Outward shift of the neighbours and maximum atomic spin moment of point defects in crystals that contain manganese

We run PBE calculations in the unnamed code on 18 point defects in crystals that contain manganese and collect their outward shift of the neighbours and maximum atomic spin moment in the table below.

```
crystal          crystal structure                                                             defect  mean outward shift of neighbours (Å)  max. spin moment of an atom (μB)
V2MnFe                      P4/mmm                                        V vacancy, cell of 31 atoms                                   0.0                              0.24
MnHgO3            cubic perovskite                                       Mn vacancy, cell of 39 atoms                                   0.1                              2.18
MnNiP                        P-62m                                 P-on-Mn antisite, cell of 27 atoms                                   0.0                              2.25
MnCo2Ni                       Pmm2  Ni-on-Co antisite (next to 6 Co, 4 Mn and 2 Ni), cell of 32 atoms                                   0.0                              2.42
MnNi6O8                      Fm-3m                          O vacancy (6-fold site), cell of 29 atoms                                  -0.1                              2.43
Ta3Mn3Sb2                     Pmm2                  Ta-on-Sb antisite (site 1 of 2), cell of 32 atoms                                  -0.1                              2.49
MnIn2FeO6                    P-6m2                                       In vacancy, cell of 29 atoms                                   0.3                              2.85
MnCuAs                        Pnma                                As-on-Cu antisite, cell of 24 atoms                                   0.0                              3.35
Ti2MnNiO6                       R3                                       Mn vacancy, cell of 39 atoms                                   0.1                              3.60
Mn3O4                     I4_1/amd                         Mn vacancy (site 1 of 2), cell of 27 atoms                                   0.2                              3.85
MnZnPd4                     P2_1/m  Mn-on-Pd antisite (next to 2 Mn, 8 Pd and 3 Zn), cell of 24 atoms                                   0.0                              3.91
MnHg                     CsCl type                                       Hg vacancy, cell of 31 atoms                                  -0.1                              3.94
Li4Nb3Mn3Te2O16                 Cm                         Li vacancy (site 1 of 4), cell of 27 atoms                                   0.1                              3.94
K2MnPI                        Ima2                                 P-on-Mn antisite, cell of 30 atoms                                  -0.2                              3.97
MnSnO3                         R-3                                        O vacancy, cell of 39 atoms                                   0.0                              4.05
MnS                           R-3m                                        S vacancy, cell of 27 atoms                                  -0.2                              4.10
MnCO3                         R-3c                                        C vacancy, cell of 39 atoms                                   0.4                              4.20
Cs2MnTe2                      Ibam                                       Te vacancy, cell of 29 atoms                                  -0.2                              4.20
```

We find no clear link between outward shift of the neighbours and maximum atomic spin moment across this table.